# Calculated transverse speed of sound, maximum zone-centre phonon frequency without LO shift, effective hole mass and lattice parameter a for a set of crystals with the zinc-blende structure

Here are the calculated transverse speed of sound, maximum zone-centre phonon frequency without LO shift, effective hole mass and lattice parameter a for 6 crystals with the zinc-blende structure, obtained with PBE+D3(BJ) in CP2K.

| crystal | transverse speed of sound (km/s) | max. phonon at Γ, no LO shift (cm⁻¹) | hole mass (mₑ) | a (Å) |
|---|---|---|---|---|
| AlP | 4.53 | 445.09 | 0.4 | 5.45 |
| CdTe | 1.48 | 146.63 | 0.1 | 6.53 |
| BAs | 5.00 | 696.63 | 0.2 | 4.78 |
| AlSb | 2.67 | 320.40 | 0.2 | 6.16 |
| InP | 2.58 | 299.05 | 0.1 | 5.91 |
| AlAs | 3.34 | 362.22 | 0.2 | 5.68 |

Of the crystals in the table, BAs has the highest transverse speed of sound, 5.00 km/s, and CdTe the lowest transverse speed of sound, 1.48 km/s. The order by maximum zone-centre phonon frequency without LO shift and the order by transverse speed of sound are identical, without exception.